The mean nearest-neighbour distance, Debye temperature, density and elastic constant C33 of 12 crystals of space group R-3m that contain selenium were calculated with r2SCAN in VASP and are listed below.

| crystal | mean nearest-neighbour distance (Å) | elastic Debye temperature (K) | density (g/cm³) | C33 (GPa) |
|---|---|---|---|---|
| Sn2SeO3 | 2.203 | 365.0 | 5.9 | 172.59 |
| Rh3Si2Se2 | 2.443 | 383.4 | 7.7 | 263.44 |
| Rh3Ge2Se2 | 2.482 | 336.6 | 8.5 | 220.11 |
| Sn2SeS3 | 2.603 | 279.1 | 4.7 | 94.98 |
| Cd2SeS | 2.774 | 281.0 | 6.4 | 120.88 |
| ScTlSe2 | 2.872 | 232.9 | 6.4 | 87.69 |
| Sn2Te3Se | 2.874 | 146.1 | 6.0 | 50.37 |
| LuTlSe2 | 2.948 | 198.7 | 7.9 | 76.96 |
| YTlSe2 | 2.991 | 213.8 | 6.4 | 73.76 |
| Pb2SeS | 3.020 | 219.8 | 7.8 | 82.76 |
| LaTlSe2 | 3.111 | 185.9 | 6.4 | 55.50 |
| Cs4SeS | 3.561 | 110.8 | 3.7 | 20.59 |

Range of the elastic constant C33: from 20.59 GPa for Cs4SeS to 263.44 GPa for Rh3Si2Se2. Crystals with a higher Debye temperature mostly have a higher elastic constant C33 as well. Counterexample: Sn2SeO3 and Rh3Ge2Se2. Debye temperature: 365.0 K and 336.6 K. Elastic constant C33: 172.59 GPa and 220.11 GPa. So Sn2SeO3 has the higher Debye temperature and yet the lower elastic constant C33. In the series ScTlSe2 87.69 GPa, YTlSe2 73.76 GPa, LaTlSe2 55.50 GPa, one element moves down its group, and the elastic constant C33 falls at each step.